Calculated band gaps of crystals of space group P4mm

Using Elk at the LDA level, the band gaps were worked out for 13 crystals of space group P4mm, as the table shows. All crystal structures had been relaxed beforehand using rev-vdW-DF2. The average atomic mass came from the formula alone, not from the calculations.

| crystal | mean atomic mass (u) | band gap (eV) |
|---|---|---|
| CdSnTe2 | 121.6 | 0.0 |
| ZnPbS2 | 84.2 | 0.0 |
| CuSnO2 | 53.6 | 0.0 |
| CdSnS2 | 73.8 | 0.0 |
| GeSnS2 | 63.9 | 0.2 |
| LiPO2 | 17.5 | 0.5 |
| MgSnS2 | 51.8 | 0.6 |
| LiAsO2 | 28.5 | 1.2 |
| ZnSnO2 | 54.0 | 1.5 |
| SnPbI2F2 | 103.0 | 1.5 |
| LiBiO2 | 62.0 | 1.5 |
| MgSnO2 | 43.8 | 1.6 |
| CaSnI2F2 | 75.1 | 1.9 |

The mean atomic mass hardly separated CdSnS2 from CaSnI2F2 (73.8 u against 75.1 u). The band gap did, at 0.0 eV against 1.9 eV. In this table, the mean atomic mass and the band gap showed no clear relation to each other.